Change in volume per atom and distance to the site's neighbours across point defects in crystals that contain oxygen

Below are 10 point defects in crystals that contain oxygen. For each one, the table shows the change in volume per atom and distance to the site's neighbours that come out of our MACE-MPA-0 calculations in MACE.

```
crystal     crystal structure                      defect  change in volume (%)  mean distance to neighbours (Å)
Ba3Hf2SnO9             P4/mmm   Y-doped, cell of 30 atoms                 −0.91                           2.8594
CsOs2O6                 Fd-3m  Cl-doped, cell of 36 atoms                  2.02                           2.4249
Ba2TiPbO6               Fm-3m   F-doped, cell of 30 atoms                  2.05                           2.3023
Mg4SiGeO8                Ima2  Na-doped, cell of 28 atoms                  2.49                           2.2343
LuAl3O6                    R3  In-doped, cell of 40 atoms                 −0.14                           2.2007
Mg2Zn3CdO6               P3m1                    8.33% Ga                  0.36                           2.0708
MgZnO2                     Pm                     6.25% N                  0.62                           1.9845
BaSrTi2O6                Amm2                     16.7% N                  0.46                           1.9716
Ga2O3                    C2/m                    8.33% Ge                  0.42                           1.7966
WO3                   P-42_1m                     4.17% N                  0.79                           1.7753
```

We find no clear link between distance to the site's neighbours and change in volume per atom across this table. The distance to the site's neighbours doesn't separate Na-doped Mg4SiGeO8 from In-doped LuAl3O6 (2.2343 Å against 2.2007 Å), but the change in volume per atom does: 2.49 % against −0.14 %.